Results for crystals of two elements: band gaps

Using VASP, the band gaps of 13 crystals of two elements were calculated with G0W0@PBE. The results are tabulated below. Before these calculations, the structures were relaxed with rVV10. The mean atomic mass was obtained from the formula, not from the calculations.

| crystal | structure | band gap (eV) | mean atomic mass (u) |
|---|---|---|---|
| SnSe | Pnma | 0.907 | 99 |
| GeSe | Pnma | 1.134 | 76 |
| GeSe | R3m | 0.656 | 76 |
| SnS | Pnma | 1.259 | 75 |
| SnO | Pmn2_1 | 2.189 | 67 |
| GeS | R3m | 0.683 | 52 |
| GeS | Pnma | 1.700 | 52 |
| MoO3 | P2_1/m | 3.226 | 36 |
| BP | zinc blende | 1.979 | 21 |
| BN | wurtzite | 6.792 | 12 |
| BN | R3m | 5.752 | 12 |
| BN | rock salt | 1.461 | 12 |
| BN | Fmm2 | 5.004 | 12 |

The band gap ranges from 0.656 eV for GeSe (R3m) to 6.792 eV for BN (wurtzite). Crystals with a larger band gap mostly have a lower mean atomic mass. An exception is seen for MoO3 and BN (rock salt): MoO3 has the larger band gap of the two (3.226 eV against 1.461 eV), yet its mean atomic mass is higher (36 u against 12 u).